We calculated the maximum atomic spin moments of 10 crystals that contain cobalt with PBEsol, using GPAW 26.7.0, and the results are collected in the table. Unlike the other columns, the mean atomic mass needs no calculation beyond the chemical formula.

| crystal | structure | mean atomic mass (u) | max. spin moment of an atom (μB) |
|---|---|---|---|
| Fe2CoNi2 | P4/m | 58 | 2.57 |
| Fe2Co3Cu3 | P-4m2 | 60 | 2.62 |
| Fe2CoAg | Cmmm | 70 | 2.72 |
| LaCo5 | P6/mmm | 72 | 1.48 |
| Co2NiCu2Ru3 | C222 | 76 | 1.00 |
| CoNiSn | P3m1 | 79 | 0.63 |
| Mn3CoNi2Pt2 | C2/m | 91 | 3.03 |
| FeCo2Pt | P4/mmm | 92 | 2.71 |
| MnCoPb | half-Heusler | 107 | 3.29 |
| CoW5 | Cmmm | 163 | 1.26 |

The maximum atomic spin moment and the mean atomic mass do not appear to be connected in any evident way here. If we separate out the 4 crystals that contain iron, their mean maximum atomic spin moment is 2.66 μB, against 1.78 μB for the rest. Of all the crystals listed, MnCoPb has the largest maximum atomic spin moment (3.29 μB) and CoNiSn the smallest (0.63 μB).